Listed below are the calculated mean nearest-neighbour distance, effective hole mass, minimum direct gap and effective electron mass of 13 crystals that contain boron. All values come from MS2 calculations carried out in GPAW 26.7.0.

```
crystal     structure  mean nearest-neighbour distance (Å)  hole mass (mₑ)  minimum direct gap (eV)  electron mass (mₑ)
InBN2            P3m1                               1.6991             0.4                      0.8                 0.2
InBN2           P-4m2                               1.7739             0.3                      0.9                 0.2
AlBAs2          P-4m2                               2.2168             0.3                      1.1                 0.4
In3BP4          P-43m                               2.2367             0.5                      1.1                 0.3
B2PN              R3m                               1.6860             0.3                      2.0                 0.4
AlB2AsP2         P3m1                               2.0339             0.4                      2.1                 0.4
GaBN2            P3m1                               1.6556             0.7                      3.1                 0.3
GaBN2             R3m                               1.6533             0.5                      3.1                 0.4
InBO3            R-3c                               1.5362             1.5                      3.7                 0.4
BAs       zinc blende                               2.0679             0.3                      3.9                 0.3
BP        zinc blende                               1.9607             0.3                      4.2                 0.3
LuBO3            R-3c                               1.5492             1.3                      5.8                 0.5
BN        zinc blende                               1.5594             0.5                      9.8                 0.4
```

Among these crystals, the mean nearest-neighbour distance of In3BP4 is the largest, at 2.2367 Å. That of InBO3 is the smallest, at 1.5362 Å. As a general tendency, the mean nearest-neighbour distance is smaller where the effective hole mass is larger. One exception concerns In3BP4 and B2PN. The effective hole mass is larger for In3BP4 (0.5 mₑ) than for B2PN (0.3 mₑ), while the mean nearest-neighbour distance of In3BP4, at 2.2367 Å, is larger than that of B2PN, at 1.6860 Å. The series BN 1.5594 Å, BP 1.9607 Å, BAs 2.0679 Å exchanges one element for the next heavier member of its group. At each step, the mean nearest-neighbour distance becomes larger.